**Calculated electron affinity, band gap and ionisation energy for a set of films that contain oxygen**

This table gives calculated values of the electron affinity, band gap and ionisation energy for 12 films that contain oxygen. The calculations used revPBE and were carried out in GPAW. The crystal structures used in these calculations had previously been relaxed with PBE.

| crystal | crystal structure | film | electron affinity (eV) | band gap (eV) | ionisation energy (eV) |
|---|---|---|---|---|---|
| HfO2(100) | P4_2/nmc | 5.4 Å | 2.0 | 2.60 | 4.6 |
| Rh2O3(0001) | R-3c | 7.0 Å | 4.4 | 0.33 | 4.7 |
| ZrO2(100) | P4_2/nmc | 5.4 Å | 2.1 | 2.67 | 4.8 |
| MgZnO2(11-20) | P3m1 | 4.9 Å | 3.2 | 2.28 | 5.5 |
| MgSiO3(001) | C2/c | 7.4 Å | 3.1 | 2.60 | 5.7 |
| Zr2SnO6(010) | – | 8 Å, Sn at the surface | 4.0 | 1.72 | 5.7 |
| YClO(100) | P4/nmm | 9.8 Å | 1.6 | 4.25 | 5.8 |
| SiO2(110) | C222_1 | 13.2 Å | 4.3 | 1.69 | 6.0 |
| Ta2O5(100) | Pmmn | 9.7 Å | 3.9 | 2.09 | 6.0 |
| ZrTiO4(010) | P2_12_12 | 10.3 Å | 3.7 | 2.85 | 6.6 |
| TiSiO4(010) | Cmmm | 12.7 Å | 6.3 | 1.19 | 7.5 |
| GeO2(100) | rutile | 20.1 Å | 6.5 | 1.54 | 8.1 |

The largest electron affinity in the table belongs to GeO2(100), with 6.5 eV. The smallest electron affinity is that of YClO(100), with 1.6 eV. The table shows a tendency for the electron affinity to decrease as the band gap increases, such that crystals with a larger band gap mostly have a smaller electron affinity.

ZrTiO4(010) and HfO2(100) do not follow the tendency. The band gap is 2.85 eV for ZrTiO4(010) and 2.60 eV for HfO2(100), so larger for ZrTiO4(010), while the electron affinity of ZrTiO4(010) (3.7 eV) is larger than that of HfO2(100) (2.0 eV). A further exception is found for GeO2(100) and Rh2O3(0001): GeO2(100) has the larger band gap of the two (1.54 eV against 0.33 eV), yet its electron affinity of 6.5 eV is larger than that of Rh2O3(0001) (4.4 eV).